Volumes per atom of crystals of three elements

Calculated with PET-OMAD-S in UPET 0.3.1: volumes per atom for 7 crystals of three elements. Mean atomic mass is not a calculated result. It follows from the formula.

| crystal | mean atomic mass (u) | volume per atom (Å³) |
|---|---|---|
| Al2B3N5 (R3m) | 16 | 7.67 |
| VInO4 (I4_1/amd) | 38 | 12.19 |
| AlBiO4 (I-4) | 50 | 19.39 |
| MgSn2O3 (P3m1) | 52 | 19.10 |
| SiSn2C (P3m1) | 69 | 19.28 |
| Sr10Si3Ge3 (F222) | 74 | 31.33 |
| HgZnTe2 (P-4m2) | 130 | 31.16 |

Volume per atom is largest for Sr10Si3Ge3 (31.33 Å³) and smallest for Al2B3N5 (7.67 Å³). On the whole, mean atomic mass follows volume per atom: the larger the volume per atom, the higher the mean atomic mass, with exceptions.

AlBiO4 and MgSn2O3 go against this: AlBiO4 has the larger volume per atom (19.39 Å³ against 19.10 Å³) but the lower mean atomic mass (50 u against 52 u). Volume per atom is almost the same for Sr10Si3Ge3 and HgZnTe2, 31.33 Å³ and 31.16 Å³, while mean atomic mass differs clearly: 74 u against 130 u.